The following values of volume per atom and elastic constant C13 were obtained by calculation for 18 crystals of space group P-3m1. All calculations used PET-MAD-S 1.6 as implemented in UPET.

| crystal | volume per atom (Å³) | C13 (GPa) |
|---|---|---|
| WMo2N3 | 9.989 | 211.01 |
| HfTa2N3 | 10.991 | 209.33 |
| Nb3Mo3C2N4 | 10.710 | 208.20 |
| Ta5MoC6 | 10.970 | 201.45 |
| HfTiN2 | 10.596 | 173.49 |
| Nb4CN3 | 10.864 | 87.26 |
| Hf4Al2CN | 16.006 | 76.61 |
| Ag2AuSn | 19.427 | 73.30 |
| MgPb2F6 | 15.079 | 50.10 |
| In6Au2Sn | 25.700 | 47.35 |
| Li2LaYCu4P4 | 15.564 | 46.23 |
| Pb3Se2S | 28.608 | 41.01 |
| Lu2ScGa9 | 17.630 | 38.15 |
| V2In4O7 | 17.626 | 26.84 |
| YGe2Pb2 | 28.573 | 19.47 |
| Al2GaInSe6 | 24.389 | 19.04 |
| RbKZrF6 | 16.467 | 18.11 |
| CaPb2P2 | 27.833 | 17.06 |

A higher elastic constant C13 mostly goes together with a smaller volume per atom in this table. In6Au2Sn and RbKZrF6 do not follow the tendency. The elastic constant C13 is 47.35 GPa for In6Au2Sn and 18.11 GPa for RbKZrF6, so higher for In6Au2Sn, while the volume per atom of In6Au2Sn (25.700 Å³) is larger than that of RbKZrF6 (16.467 Å³). Pb3Se2S and Al2GaInSe6 form a further pair that does not follow the tendency. For Pb3Se2S the elastic constant C13 is 41.01 GPa and for Al2GaInSe6 it is 19.04 GPa, so the elastic constant C13 of Pb3Se2S is higher. The volume per atom of Pb3Se2S, 28.608 Å³, is still larger than that of Al2GaInSe6, 24.389 Å³.